Crystals of space group R-3m: mean nearest-neighbour distance and density

For 17 crystals of space group R-3m, I computed the mean nearest-neighbour distance and density with SIESTA at the LDA level, and the results are collected in the following table.

```
crystal      mean nearest-neighbour distance (Å)  density (g/cm³)
ZrTiO4                                     2.071             5.76
MgZnO2                                     2.091             5.47
ZrHfO4                                     2.160             8.83
Ta2Nb3C5                                   2.207            10.73
Hf4TaC2N3                                  2.230            14.20
Zr4NbN5                                    2.243             7.70
SiP                                        2.262             2.53
CaHfN2                                     2.265             8.23
GeP                                        2.351             4.18
NiCu3                                      2.452             9.79
Al4CoNiRu2                                 2.485             7.36
Cd6As3P                                    2.652             6.38
K4ZnP2                                     2.769             2.14
PbBi6S10                                   2.799             7.02
Pb4As2Te2S5                                2.853             7.15
PbBi6Se10                                  2.920             7.88
PbBi6Te10                                  3.108             8.02
```

I find no clear connection between the mean nearest-neighbour distance and the density of these crystals. Crystals that contain phosphorus, of which there are 4, average 3.81 g/cm³ in density, while the others average 8.32 g/cm³. As is usual for LDA, the volumes are likely slightly too small and the densities slightly too high.